**Crystals that contain antimony: maximum atomic spin moment and density of states near the Fermi level**

This table covers 7 crystals that contain antimony. It shows the maximum atomic spin moment and density of states near the Fermi level of each. The values were computed with r2SCAN, using VASP. All structures had been relaxed with PBE before this step.

| crystal | max. spin moment of an atom (μB) | DOS within 0.2 eV of the Fermi level (states/eV per atom) |
|---|---|---|
| MnPtSb (half-Heusler) | 4.13 | 0.31 |
| MnCoSb2As2 (Pm) | 2.89 | 0.35 |
| Mn2PbSb (P-6m2) | 3.73 | 0.37 |
| Mn2SbAs (P-6m2) | 3.59 | 0.47 |
| MnNi2Sb (Heusler) | 3.92 | 0.50 |
| FeMoSbP (Pm) | 1.92 | 0.61 |
| CeTi2Sn2Sb (P4mm) | 1.02 | 1.30 |

CeTi2Sn2Sb has the highest density of states near the Fermi level in the table, at 1.30 states/eV per atom. MnPtSb has the lowest, at 0.31 states/eV per atom. Crystals with a higher density of states near the Fermi level mostly have a smaller maximum atomic spin moment. This is a tendency, not a strict rule. Compare MnNi2Sb with MnCoSb2As2. The density of states near the Fermi level is higher for MnNi2Sb, at 0.50 states/eV per atom against 0.35 states/eV per atom. The maximum atomic spin moment of MnNi2Sb, 3.92 μB, is nevertheless larger than that of MnCoSb2As2, 2.89 μB.